The table lists the density and mean nearest-neighbour distance of 10 crystals of space group R-3m. All values were calculated with PBE+D3(BJ) in VASP.

| crystal | density (g/cm³) | mean nearest-neighbour distance (Å) |
|---|---|---|
| Sb2Te3 | 6.61 | 3.0352 |
| Sb2Te2Se | 6.46 | 2.9874 |
| SnTe | 6.35 | 2.9510 |
| InCuI4 | 6.02 | 2.9322 |
| Ga2Te2Se | 6.49 | 2.7373 |
| Sc2GeTe2Se2 | 5.02 | 2.6697 |
| ZrIN | 6.23 | 2.4564 |
| InP | 4.71 | 2.3886 |
| Ca3As2O8 | 3.99 | 1.8409 |
| Ca3P2O8 | 3.46 | 1.7204 |

Among these crystals, the density of Sb2Te3 is highest, at 6.61 g/cm³. The density of Ca3P2O8 is lowest, at 3.46 g/cm³. As a rule of thumb, a larger mean nearest-neighbour distance comes with a higher density in this table. Some crystals do not follow it. The trend does not hold for SnTe and Ga2Te2Se. Mean nearest-neighbour distance: 2.9510 Å for SnTe, 2.7373 Å for Ga2Te2Se. Density: 6.35 g/cm³ for SnTe, 6.49 g/cm³ for Ga2Te2Se. So SnTe has the larger mean nearest-neighbour distance, but its density is lower.